Listed below are the minimum optical phonon frequency, maximum zone-centre phonon frequency without LO shift, mean nearest-neighbour distance and band gap of 8 crystals of space group P3m1. All values are calculated, with PW91 as the method and SIESTA as the program.

```json
[
  {"crystal": "AlGaBiSb", "min. optical phonon at Γ (cm⁻¹)": 34.80, "max. phonon at Γ, no LO shift (cm⁻¹)": 302.0, "mean nearest-neighbour distance (Å)": 2.73, "band gap (eV)": 0.00},
  {"crystal": "InBSbAs", "min. optical phonon at Γ (cm⁻¹)": 44.96, "max. phonon at Γ, no LO shift (cm⁻¹)": 563.8, "mean nearest-neighbour distance (Å)": 2.32, "band gap (eV)": 0.00},
  {"crystal": "LaYO3", "min. optical phonon at Γ (cm⁻¹)": 118.30, "max. phonon at Γ, no LO shift (cm⁻¹)": 488.8, "mean nearest-neighbour distance (Å)": 2.34, "band gap (eV)": 3.98},
  {"crystal": "B2SbAs", "min. optical phonon at Γ (cm⁻¹)": 107.06, "max. phonon at Γ, no LO shift (cm⁻¹)": 649.0, "mean nearest-neighbour distance (Å)": 2.16, "band gap (eV)": 0.74},
  {"crystal": "CdHgSeS", "min. optical phonon at Γ (cm⁻¹)": 27.93, "max. phonon at Γ, no LO shift (cm⁻¹)": 243.3, "mean nearest-neighbour distance (Å)": 2.63, "band gap (eV)": 0.00},
  {"crystal": "GaIn2Sb2P", "min. optical phonon at Γ (cm⁻¹)": 35.56, "max. phonon at Γ, no LO shift (cm⁻¹)": 286.9, "mean nearest-neighbour distance (Å)": 2.66, "band gap (eV)": 0.00},
  {"crystal": "ZnHgS2", "min. optical phonon at Γ (cm⁻¹)": 35.06, "max. phonon at Γ, no LO shift (cm⁻¹)": 329.6, "mean nearest-neighbour distance (Å)": 2.41, "band gap (eV)": 0.66},
  {"crystal": "Si2Ge", "min. optical phonon at Γ (cm⁻¹)": 72.54, "max. phonon at Γ, no LO shift (cm⁻¹)": 476.5, "mean nearest-neighbour distance (Å)": 2.41, "band gap (eV)": 0.64}
]
```

A distinction can be drawn between the 4 crystals that contain antimony, with a mean band gap of 0.18 eV, and the rest, with 1.32 eV. Where the band gap is larger, the minimum optical phonon frequency is usually higher too. This does not hold for ZnHgS2 and InBSbAs. The band gap is 0.66 eV for ZnHgS2 and 0.00 eV for InBSbAs, while the minimum optical phonon frequency is 35.06 cm⁻¹ and 44.96 cm⁻¹, so the minimum optical phonon frequency of ZnHgS2 is lower.

As a rule, PW91 yields band gaps that are smaller than measured ones.